The values of minimum direct gaps in this table are calculated, not measured. They come from PBEsol runs in Quantum ESPRESSO 7.5 for 15 crystals of space group Cm that contain phosphorus. Unlike the other columns, the mean atomic mass follows directly from the formula.

| crystal | minimum direct gap (eV) | mean atomic mass (u) |
|---|---|---|
| Al2B3PN4 | 1.72 | 17.3 |
| Al5In3Sb4As2P2 | 0.44 | 73.6 |
| Ga5BP6 | 1.46 | 45.4 |
| Al3GaAsP3 | 1.61 | 39.8 |
| In5BP6 | 0.57 | 64.2 |
| B4Sb2AsP | 0.92 | 49.1 |
| In7AsP6 | 0.39 | 76.0 |
| Ga5InAs3P3 | 0.64 | 65.1 |
| AlGa7As5P3 | 0.90 | 61.4 |
| Al3Ga2P5 | 1.93 | 37.5 |
| Al2InAs2P | 1.26 | 58.3 |
| Al5BP6 | 1.39 | 27.6 |
| AlIn2AsP2 | 0.87 | 65.6 |
| Ga3InP4 | 1.13 | 56.0 |
| Al5In2Sb5P2 | 0.41 | 73.9 |

Al3Ga2P5 has the largest minimum direct gap in the table, at 1.93 eV. In7AsP6 has the smallest, at 0.39 eV. Crystals with a larger minimum direct gap mostly have a lower mean atomic mass. The tendency has exceptions. Al3GaAsP3 has a larger minimum direct gap than Al5BP6, at 1.61 eV against 1.39 eV. Yet its mean atomic mass is higher, at 39.8 u against 27.6 u. Al2InAs2P and B4Sb2AsP form a further exception. Al2InAs2P has the larger minimum direct gap, 1.26 eV against 0.92 eV, yet its mean atomic mass is higher, 58.3 u against 49.1 u. Al5BP6 1.39 eV, Ga5BP6 1.46 eV, In5BP6 0.57 eV: one element is replaced by the one below it in the same group. The minimum direct gap follows no single direction.